Below are maximum gap near the Fermi level and maximum shift of a host atom for 10 point defects in crystals that contain oxygen. All values come from PBEsol calculations run in the unnamed code.

```
crystal      crystal structure                               defect  max. gap near the Fermi level (eV)  max. shift of a host atom (Å)
SiO2                  P4_12_12     O interstitial, cell of 25 atoms                                 4.6                          0.643
ZrHfO4                   P-4m2  Hf-on-Zr antisite, cell of 48 atoms                                 4.3                          0.009
AlGaO3                      Cc  Ga-on-Al antisite, cell of 30 atoms                                 3.2                          0.170
Y2Zr2O7                  Fd-3m          Y vacancy, cell of 43 atoms                                 2.9                          0.350
ZnAl3GaCdO8                R3m  Cd-on-Al antisite, cell of 28 atoms                                 2.2                          0.269
BaHgO2                    R-3m  Hg-on-Ba antisite, cell of 28 atoms                                 1.7                          0.197
NaV3O8                  P2_1/m     O interstitial, cell of 49 atoms                                 1.3                          0.715
ThSeO                   P4/nmm     H interstitial, cell of 25 atoms                                 0.6                          0.040
Cd6SnO8                  Fm-3m    Sn interstitial, cell of 31 atoms                                 0.4                          0.098
GaInCu2O4                 Pmma         In vacancy, cell of 31 atoms                                 0.3                          0.131
```

Compared crystal by crystal, maximum shift of a host atom and maximum gap near the Fermi level follow no recognizable pattern. At 4.6 eV, the maximum gap near the Fermi level of the O interstitial in SiO2 is the largest in the table. At 0.3 eV, that of the In vacancy in GaInCu2O4 is the smallest.